Fermi velocity, density of states near the Fermi level and mean nearest-neighbour distance across crystals that contain platinum

The table below lists Fermi velocity, density of states near the Fermi level and mean nearest-neighbour distance for 8 crystals that contain platinum. All values are calculated, using HSE06 in the unnamed code.

```
crystal             mean Fermi velocity (×10⁵ m/s)  DOS within 0.2 eV of the Fermi level (states/eV per atom)  mean nearest-neighbour distance (Å)
Pt3Rh (Cu3Au type)                             3.9                                                       1.37                               2.7510
Pd3Pt (Cu3Au type)                             3.3                                                       1.30                               2.7628
PtRh3 (Cu3Au type)                             5.6                                                       0.99                               2.6983
PtAs (NiAs type)                               7.8                                                       0.39                               2.6054
PtSb (NiAs type)                               9.0                                                       0.37                               2.7647
Au3Pt (Cu3Au type)                             9.1                                                       0.34                               2.8808
TaPt (P4/nmm)                                  6.9                                                       0.33                               2.6852
AlCuPt2 (I4/mmm)                              12.3                                                       0.19                               2.6376
```

Mean nearest-neighbour distance and density of states near the Fermi level don't seem related here. Neither one tells you much about the other. Au3Pt has the largest mean nearest-neighbour distance, at 2.8808 Å. PtAs has the smallest, at 2.6054 Å. For PtSb the mean nearest-neighbour distance is 2.7647 Å, for Pd3Pt it is 2.7628 Å, so nearly the same. The density of states near the Fermi level is 0.37 states/eV per atom for PtSb but 1.30 states/eV per atom for Pd3Pt.